We calculated the defect formation energy and maximum shift of a host atom of 7 point defects in crystals that contain boron at the PET-OMAD-S level with UPET. The values are listed in the table below.

```
crystal  crystal structure                                                                              defect  defect formation energy (eV)  max. shift of a host atom (Å)
YSc3B8              P6/mmm                                                        Sc vacancy, cell of 23 atoms                          5.54                           0.04
B3AsN2                Imm2                                    As-on-B antisite (3-fold site), cell of 30 atoms                          5.28                           0.43
Ti3NbB4                 Pm  B vacancy (site 1 of 4), −2.4% biaxial strain in the (010) plane, cell of 31 atoms                          3.06                           0.14
LaB6                 Pm-3m                                                         B vacancy, cell of 27 atoms                          2.20                           0.19
NaPt3B              P6/mmm                                                         B vacancy, cell of 29 atoms                          2.19                           0.10
Mo3B2               P4/mbm                                         Mo vacancy (12-fold site), cell of 29 atoms                          1.67                           0.06
OsB2                  Pmmn                                                         B vacancy, cell of 23 atoms                          1.50                           0.08
```

The defect formation energy and the maximum shift of a host atom do not appear to be correlated in any obvious way for these crystals. The maximum shift of a host atom ranges from 0.04 Å for the Sc vacancy in YSc3B8 to 0.43 Å for the As-on-B antisite in B3AsN2.

All defects are neutral, and their energies refer to atoms exchanged with the pure elements.